## Elemental crystals: density and volume per atom

Each row of the table is one of 13 elemental crystals, and the columns give the density and volume per atom. All values come from calculations with BLYP+D4, run in GPAW.

```
crystal,density (g/cm³),volume per atom (Å³)
Fe (bcc),8.27,11.2
Pb (fcc),10.97,31.4
Se (P3_121),5.22,25.1
Cu (fcc),9.22,11.4
Ru (hcp),12.17,13.8
C (P6_3/mmc),3.51,5.7
Ge (I4_1/amd),6.21,19.4
Sn (I4_1/amd),6.99,28.2
Os (hcp),22.28,14.2
Ge (diamond),5.10,23.6
V (bcc),6.38,13.3
Te (P3_121),6.35,33.4
Ir (fcc),22.34,14.3
```

The density ranges from 3.51 g/cm³ for C to 22.34 g/cm³ for Ir. The density does not follow the volume per atom in any clear way here. A crystal's density equals its mean atomic mass divided by its volume per atom. In units of u and Å³, a factor of 1.6605 converts this to g/cm³.